# Computed isotopically pure lattice thermal conductivity at 300 K and mean nearest-neighbour distance of crystals that contain aluminium

Below are 12 crystals that contain aluminium with their isotopically pure lattice thermal conductivity at 300 K and mean nearest-neighbour distance. All values are calculated: r2SCAN, run in the unnamed plane-wave code.

| crystal | structure | lattice thermal conductivity at 300 K, single isotopes (W/(m K)) | mean nearest-neighbour distance (Å) |
|---|---|---|---|
| AlCuSeS | I2_12_12_1 | 6 | 2.31 |
| Sc2Al2InN5 | C2/m | 6 | 2.09 |
| AlGaBiAs | P3m1 | 9 | 2.56 |
| Al2In3Sb5 | R3m | 13 | 2.74 |
| AlGaInSb3 | Imm2 | 17 | 2.70 |
| Al2In2SbP3 | Amm2 | 20 | 2.47 |
| AlGaInAs3 | P3m1 | 22 | 2.48 |
| AlIn5As3P3 | P3m1 | 24 | 2.54 |
| Al2O3 | R-3c | 36 | 1.86 |
| Al5SbAs4 | Imm2 | 47 | 2.48 |
| Al4GaAs5 | I-4 | 47 | 2.46 |
| Al5As3P2 | R3m | 55 | 2.41 |

Al2In3Sb5 has the largest mean nearest-neighbour distance in the table, 2.74 Å. Al2O3 has the smallest, 1.86 Å. The isotopically pure lattice thermal conductivity at 300 K does not track the mean nearest-neighbour distance here, as far as I can see. The mean nearest-neighbour distance hardly differs between Al2In2SbP3 (2.47 Å) and Al4GaAs5 (2.46 Å). The isotopically pure lattice thermal conductivity at 300 K does: 20 W/(m K) against 47 W/(m K).